### Table of elastic constant C33, lattice parameter c and minimum optical phonon frequency for crystals of space group P-31m

Below are the elastic constant C33, lattice parameter c and minimum optical phonon frequency of 6 crystals of space group P-31m. All values were calculated with rVV10 using the unnamed code.

<table>
<tr><th>crystal</th><th>C33 (GPa)</th><th>c (Å)</th><th>min. optical phonon at Γ (cm⁻¹)</th></tr>
<tr><td>GeBiTe3</td><td>30.68</td><td>7.139</td><td>18.24</td></tr>
<tr><td>AlSnTe3</td><td>31.01</td><td>7.302</td><td>20.68</td></tr>
<tr><td>AlGeTe3</td><td>32.50</td><td>7.145</td><td>52.40</td></tr>
<tr><td>ScSiTe3</td><td>33.50</td><td>7.127</td><td>54.11</td></tr>
<tr><td>ScSiSe3</td><td>37.06</td><td>6.673</td><td>70.86</td></tr>
<tr><td>HfTi2Se6</td><td>43.27</td><td>6.115</td><td>64.39</td></tr>
</table>

- At the top end of the elastic constant C33 column is HfTi2Se6 (43.27 GPa), and at the bottom end is GeBiTe3 (30.68 GPa).
- As a rough rule here, the higher the minimum optical phonon frequency, the higher the elastic constant C33.
- A case that breaks the pattern is ScSiSe3 next to HfTi2Se6. Its minimum optical phonon frequency is higher, 70.86 cm⁻¹ compared with 64.39 cm⁻¹, and still its elastic constant C33 is lower, 37.06 GPa compared with 43.27 GPa.